For 16 mercury-doped crystals, we calculated the substitution energy, change in volume per atom, density of states near the Fermi level and distance to the site's neighbours with PBEsol, using the unnamed plane-wave code. The results are collected in the table that follows.

| crystal | crystal structure | defect | substitution energy (eV) | change in volume (%) | DOS within 0.4 eV of the Fermi level (states/eV per atom) | mean distance to neighbours (Å) |
|---|---|---|---|---|---|---|
| Sr2InPd2 | C2/c | Hg-doped, cell of 30 atoms | 0.18 | -0.343 | 0.47 | 2.8131 |
| Th3In5 | Cmcm | Hg-doped, cell of 32 atoms | 0.02 | -0.207 | 0.57 | 3.2288 |
| InMo6As | Pm-3 | Hg-doped, cell of 32 atoms | 0.52 | -0.041 | 0.52 | 2.7998 |
| InAs | rock salt | Hg-doped, cell of 32 atoms | 0.55 | 0.017 | 0.53 | 2.8421 |
| In2Pt | antifluorite | Hg-doped, cell of 24 atoms | 0.63 | 0.066 | 0.40 | 2.8053 |
| InNi | P6/mmm | Hg-doped, cell of 36 atoms | 0.70 | 0.066 | 0.55 | 2.6183 |
| Al7Si | P4/mmm | Hg-doped, cell of 64 atoms | 0.19 | 0.878 | 0.41 | 2.8845 |
| TaNbAl6 | C2/m | Hg-doped, cell of 48 atoms | 1.20 | 0.943 | 0.19 | 2.8561 |
| NbAl3 | I4/mmm | Hg-doped, cell of 36 atoms | 0.97 | 0.943 | 0.23 | 2.8514 |
| TaAlCo2 | Heusler | Hg-doped, cell of 32 atoms | 1.88 | 1.056 | 0.55 | 2.6483 |
| TaAl3 | I4/mmm | Hg-doped, cell of 36 atoms | 1.15 | 1.231 | 0.21 | 2.8542 |
| Ga3AlAs4 | Pm-3m | Hg-doped, cell of 32 atoms | 1.03 | 1.420 | 0.50 | 2.7704 |
| HfTiGa4 | I-4m2 | Hg-doped, cell of 24 atoms | 0.72 | 1.491 | 0.37 | 2.8573 |
| SrGa2Au2 | Cmme | Hg-doped, cell of 30 atoms | 0.56 | 1.640 | 0.43 | 2.8031 |
| MnAlGe | P4/nmm | Hg-doped, cell of 24 atoms | 1.20 | 1.901 | 0.53 | 2.7420 |
| Cu3AsS4 | Pmn2_1 | Hg-doped, cell of 32 atoms | 0.88 | 3.294 | 0.29 | 2.5332 |

Crystals with a larger change in volume per atom tend to have a higher substitution energy as well. The tendency does not hold everywhere. Compared with Hg-doped TaAlCo2, Hg-doped Cu3AsS4 has a larger change in volume per atom (3.294 % against 1.056 %) but a lower substitution energy (0.88 eV against 1.88 eV). If we separate the 6 crystals that contain indium from the rest, the mean change in volume per atom comes to -0.074 % for that group and 1.480 % for the others. The change in volume per atom ranges from -0.343 % for Hg-doped Sr2InPd2 up to 3.294 % for Hg-doped Cu3AsS4.

These defects carry no charge, and their energies are calculated for atoms exchanged with the pure elements.